### Lattice parameter a and density of states near the Fermi level of crystals with the half-Heusler structure

We calculated the lattice parameter a and density of states near the Fermi level of 8 crystals with the half-Heusler structure with HSEsol, using the unnamed code. The results are summarized in the table.

```
crystal   a (Å)  DOS within 0.2 eV of the Fermi level (states/eV per atom)
InAuSn   6.5671                                                       0.28
LiInSn   6.4089                                                       0.38
InCuSn   6.3105                                                       0.31
InNiSn   6.0909                                                       0.26
PtSiGe   5.8305                                                       0.31
PdPtSi   5.6342                                                       0.37
PtRhSi   5.5623                                                       0.25
CoPtSi   5.4044                                                       0.29
```

There is no clear connection between the density of states near the Fermi level and the lattice parameter a of these crystals. Among these crystals, LiInSn has the highest density of states near the Fermi level (0.38 states/eV per atom) and PtRhSi the lowest (0.25 states/eV per atom).